A table of volume per atom and density for crystals of four elements

The table below collects the volume per atom and density for 8 crystals of four elements, computed with LDA in GPAW 26.7.0. Mean atomic mass is different: there is no calculation behind it, just the chemical formula.

\begin{tabular}{lrrrr}
\hline
crystal & structure & volume per atom (Å³) & mean atomic mass (u) & density (g/cm³) \\
\hline
ZrTiPb2O6 & Fm-3m & 12.67 & 65 & 8.51 \\
SnPb3Te2Se2 & I4/mmm & 29.36 & 144 & 8.15 \\
Zr3Co3Si2Ge & P-6 & 14.21 & 64 & 7.52 \\
CdHgTeSe & Pmm2 & 30.16 & 130 & 7.15 \\
SrCaFe4As4 & Cmmm & 16.03 & 65 & 6.74 \\
Lu2VPO8 & I-4m2 & 11.68 & 47 & 6.63 \\
Ba2CaBiN & P4/mmm & 29.05 & 108 & 6.15 \\
AlGa2InP4 & P3m1 & 21.17 & 51 & 3.97 \\
\hline
\end{tabular}

If we look down the volume per atom column, CdHgTeSe has the largest volume per atom, 30.16 Å³, while Lu2VPO8 has the smallest volume per atom, 11.68 Å³. Most of the time, the crystal with the higher mean atomic mass is also the one with the larger volume per atom. Not every pair fits. With 65 u, ZrTiPb2O6 has a higher mean atomic mass than AlGa2InP4 (51 u), and still its volume per atom of 12.67 Å³ is smaller than that of AlGa2InP4, 21.17 Å³.